# Results for crystals of two elements: Fermi velocity and Poisson's ratio

For 6 crystals of two elements, the table gives the Fermi velocity and Poisson's ratio as we calculate them with PW91, using SIESTA. We take the mean atomic mass from the formula, not from the calculations.

```json
[
  {"crystal": "AlIr (CsCl type)", "mean Fermi velocity (×10⁵ m/s)": 4.34, "mean atomic mass (u)": 110, "Poisson's ratio": 0.323},
  {"crystal": "MgAu (CsCl type)", "mean Fermi velocity (×10⁵ m/s)": 13.71, "mean atomic mass (u)": 111, "Poisson's ratio": 0.316},
  {"crystal": "WN (WC type)", "mean Fermi velocity (×10⁵ m/s)": 6.98, "mean atomic mass (u)": 99, "Poisson's ratio": 0.312},
  {"crystal": "MgAg (CsCl type)", "mean Fermi velocity (×10⁵ m/s)": 13.03, "mean atomic mass (u)": 66, "Poisson's ratio": 0.300},
  {"crystal": "VH2 (fluorite)", "mean Fermi velocity (×10⁵ m/s)": 3.41, "mean atomic mass (u)": 18, "Poisson's ratio": 0.279},
  {"crystal": "LaH2 (fluorite)", "mean Fermi velocity (×10⁵ m/s)": 5.13, "mean atomic mass (u)": 47, "Poisson's ratio": 0.266}
]
```

LaH2 gives the lowest Poisson's ratio we find in this table, 0.266, while AlIr gives the highest Poisson's ratio, 0.323. As a tendency, the table pairs a higher mean atomic mass with a higher Poisson's ratio. MgAu and AlIr go against this tendency: MgAu has the higher mean atomic mass (111 u against 110 u), yet its Poisson's ratio is lower, 0.316 against 0.323.